For this exercise we take 12 point defects in crystals that contain oxygen and tabulate their maximum atomic spin moment and gap between filled and empty levels, values that were calculated with MS2 using VASP 6.6.1. The crystal structures used here had been relaxed beforehand with another method, r2SCAN.

```
crystal,crystal structure,defect,max. spin moment of an atom (μB),gap between filled and empty levels (eV)
MgCr4CoO8,F-43m,12.5% N,2.847,0.28
Ca2SnO4,Pbam,"C-doped, cell of 56 atoms",0.782,1.63
Na2SO4,Fddd,"Pt-doped, cell of 28 atoms",0.764,1.26
ZrSiGeSnO8,Pm,12.5% N,0.604,1.52
LaY2Sc3O9,Cm,"Ca-doped, cell of 30 atoms",0.529,0.43
CdHClO,P6_3mc,"S-doped, cell of 32 atoms",0.441,0.00
NbSbO4,Pna2_1,25% Sn,0.402,0.42
Mg2GeO4,spinel,"Mg vacancy, cell of 27 atoms",0.346,0.00
CaSeO4,I4_1/a,"Ca vacancy, cell of 23 atoms",0.332,0.10
Zn2Sn3O8,P6_3mc,"P-doped, cell of 26 atoms",0.280,0.00
Ba3ZrTi2O9,Amm2,"Ba vacancy (site 1 of 2), cell of 29 atoms",0.235,0.00
Ba2H3NO6,P-62m,"K-doped, cell of 24 atoms",0.132,0.00
```

Averaging the gap between filled and empty levels over the 3 crystals that contain tin gives 1.05 eV, compared with 0.28 eV for the rest. As a rule, though not without exceptions, a larger gap between filled and empty levels goes together with a larger maximum atomic spin moment in this table. ZrSiGeSnO8 with 12.5% N and MgCr4CoO8 with 12.5% N go against this tendency. ZrSiGeSnO8 with 12.5% N has the larger gap between filled and empty levels (1.52 eV against 0.28 eV), yet its maximum atomic spin moment is smaller: 0.604 μB against 2.847 μB.